Here are 9 crystals of space group I-4m2 that contain tin. For each one we give the lattice parameter a and Young's modulus, calculated with GFN1-xTB in tblite.

```
crystal	a (Å)	Young's modulus (GPa)
Si2GeSn3	4.3285	58.2
Ge4Sn	4.1813	74.3
Si2Sn	4.1288	78.1
Si2Ge3Sn	4.1182	82.6
Si4GeSn	4.0870	85.0
Si4Ge5Sn	4.0820	87.0
Si5Sn	4.0332	94.3
Si9Sn	4.0015	103.6
Si4SnC5	3.1934	298.4
```

Of all crystals here, Si4SnC5 has the highest Young's modulus: 298.4 GPa. Si2GeSn3 has the lowest Young's modulus: 58.2 GPa. The order by the Young's modulus is the exact reverse of the order by the lattice parameter a. The mean Young's modulus is 77.4 GPa for the 5 crystals that contain germanium. It is 143.6 GPa for all the others.